**Poisson's ratio, formation energy, bulk modulus and Young's modulus of crystals that contain copper**

For 12 crystals that contain copper, the Poisson's ratio, formation energy, bulk modulus and Young's modulus were calculated with PET-MAD-S 1.6, using UPET, and the results are collected in the following table.

```json
[
  {"crystal": "Ga2InCu3Se3S3 (P31m)", "Poisson's ratio": 0.35, "formation energy (eV/atom)": -0.5213, "bulk modulus (GPa)": 66.6, "Young's modulus (GPa)": 62},
  {"crystal": "Cu2AgSn3 (R-3c)", "Poisson's ratio": 0.39, "formation energy (eV/atom)": 0.0730, "bulk modulus (GPa)": 77.2, "Young's modulus (GPa)": 53},
  {"crystal": "CuAg2Sn (P3m1)", "Poisson's ratio": 0.40, "formation energy (eV/atom)": 0.2052, "bulk modulus (GPa)": 82.6, "Young's modulus (GPa)": 48},
  {"crystal": "CuIr2W (P4/mmm)", "Poisson's ratio": 0.29, "formation energy (eV/atom)": -0.1417, "bulk modulus (GPa)": 242.2, "Young's modulus (GPa)": 301},
  {"crystal": "CuAg3Sb4S8 (Pm)", "Poisson's ratio": 0.34, "formation energy (eV/atom)": -0.2831, "bulk modulus (GPa)": 35.5, "Young's modulus (GPa)": 34},
  {"crystal": "InCuSeS (R3m)", "Poisson's ratio": 0.34, "formation energy (eV/atom)": -0.5548, "bulk modulus (GPa)": 56.1, "Young's modulus (GPa)": 53},
  {"crystal": "LuMgCuAs2 (P3m1)", "Poisson's ratio": 0.23, "formation energy (eV/atom)": -0.9227, "bulk modulus (GPa)": 66.3, "Young's modulus (GPa)": 109},
  {"crystal": "Cu4SnP4 (P-43m)", "Poisson's ratio": 0.40, "formation energy (eV/atom)": 0.1076, "bulk modulus (GPa)": 87.9, "Young's modulus (GPa)": 54},
  {"crystal": "InCuSeS (Pmm2)", "Poisson's ratio": 0.34, "formation energy (eV/atom)": -0.6012, "bulk modulus (GPa)": 64.3, "Young's modulus (GPa)": 61},
  {"crystal": "LiLaCu2P2 (P-3m1)", "Poisson's ratio": 0.28, "formation energy (eV/atom)": -0.9072, "bulk modulus (GPa)": 87.2, "Young's modulus (GPa)": 117},
  {"crystal": "LiCuAu (Imma)", "Poisson's ratio": 0.28, "formation energy (eV/atom)": -0.2595, "bulk modulus (GPa)": 78.2, "Young's modulus (GPa)": 103},
  {"crystal": "LiCuHgPbTe4 (I-4)", "Poisson's ratio": 0.37, "formation energy (eV/atom)": -0.3526, "bulk modulus (GPa)": 33.3, "Young's modulus (GPa)": 27}
]
```

On the whole, the crystals with the higher Poisson's ratio are also those with the higher formation energy. An exception is Ga2InCu3Se3S3. Its Poisson's ratio of 0.35 exceeds the 0.29 of CuIr2W, but its formation energy, -0.5213 eV/atom, is lower than that of CuIr2W, -0.1417 eV/atom. Of the crystals in the table, 3 contain tin. Their mean formation energy is 0.1286 eV/atom, and that of the others -0.5049 eV/atom.